Using the unnamed code with PBEsol, the density of states near the Fermi level, elastic constant C33, longitudinal speed of sound and elastic constant C44 were computed for 17 crystals of three elements. The table below summarises the results.

| crystal | structure | DOS within 0.2 eV of the Fermi level (states/eV per atom) | C33 (GPa) | longitudinal speed of sound (km/s) | C44 (GPa) |
|---|---|---|---|---|---|
| NaMnP | P4/nmm | 0.52 | 49.7 | 5.06 | 34.4 |
| CuAgSn2 | P-3m1 | 0.34 | 135.9 | 3.82 | 40.8 |
| Ti2Pb2O5 | P4/mmm | 0.34 | 106.8 | 4.92 | 41.8 |
| Nb2Si2C3 | I4/mmm | 0.49 | 430.8 | 7.78 | 66.6 |
| WSiC2 | R3m | 0.40 | 461.9 | 6.74 | 80.2 |
| Sc2ZnGa | P4/mmm | 0.68 | 113.5 | 5.37 | 81.8 |
| Ta2RuW | P4/mmm | 0.44 | 451.2 | 4.97 | 97.6 |
| TiAlCu2 | P4/mmm | 0.63 | 183.7 | 5.99 | 109.3 |
| Ta3MoN2 | P3m1 | 0.49 | 452.7 | 5.56 | 114.7 |
| TiTa3N2 | P3m1 | 0.41 | 447.4 | 5.70 | 120.5 |
| VWC | I-4m2 | 0.66 | 283.7 | 6.09 | 128.7 |
| Mn4Co3Ni | P4/mmm | 0.87 | 295.1 | 6.40 | 133.0 |
| Al4GaCo5 | P4/mmm | 0.50 | 303.7 | 7.08 | 147.3 |
| NbVC2 | P4/mmm | 0.51 | 698.0 | 9.32 | 181.4 |
| NbWSi4 | P4/mmm | 0.24 | 478.1 | 7.47 | 207.5 |
| ScNbB4 | P6/mmm | 0.16 | 435.8 | 10.38 | 254.9 |
| HfTa2C3 | P-3m1 | 0.27 | 563.8 | 6.60 | 259.7 |

The longitudinal speed of sound ranged from 3.82 km/s for CuAgSn2 to 10.38 km/s for ScNbB4. The elastic constant C44 and the longitudinal speed of sound generally rose together: a higher elastic constant C44 mostly went with a higher longitudinal speed of sound. This tendency did not hold for TiTa3N2 and Nb2Si2C3. Although TiTa3N2 had the higher elastic constant C44 (120.5 GPa against 66.6 GPa), its longitudinal speed of sound of 5.70 km/s was lower than the 7.78 km/s of Nb2Si2C3. For the 4 crystals in the table that contain niobium, the longitudinal speed of sound averaged 8.74 km/s. The remaining crystals averaged 5.72 km/s. For ScNbB4 and HfTa2C3, the elastic constant C44 was close (254.9 GPa and 259.7 GPa), whereas the longitudinal speed of sound was not: 10.38 km/s for ScNbB4 and 6.60 km/s for HfTa2C3.